**Density, volume per atom and formation energy across crystals of space group R32**

Below are 13 crystals of space group R32. For each one, the table gives density, volume per atom and formation energy. The values come from AM05 calculations in SIESTA.

```
crystal     density (g/cm³)  volume per atom (Å³)  formation energy (eV/atom)
Ru5Mo3                 11.5                14.359                       0.141
Nb5Mo3                  9.2                17.030                       0.110
W5Mo3                  15.8                15.812                       0.096
Co5Mo3                 10.1                12.009                       0.083
Ta5Mo3                 14.5                17.040                       0.032
Cu5Sn                   9.4                12.890                       0.026
Ag5Sn                  10.4                17.595                      -0.030
Au5Sn                  17.2                17.775                      -0.057
LiCuRu2O6               6.2                 9.865                      -1.067
LiCuOs2O6               9.1                 9.995                      -1.086
RbZn2BH2O3              3.4                14.825                      -1.331
CdSnO3                  7.0                13.201                      -1.345
CdSiO3                  6.1                10.325                      -1.819
```

Formation energy and density tend to go together. Where the formation energy is higher, the density is usually higher too. The tendency does not hold for Nb5Mo3 and Au5Sn. The formation energy is 0.110 eV/atom for Nb5Mo3 and -0.057 eV/atom for Au5Sn. The density is 9.2 g/cm³ for Nb5Mo3 and 17.2 g/cm³ for Au5Sn, so lower for Nb5Mo3.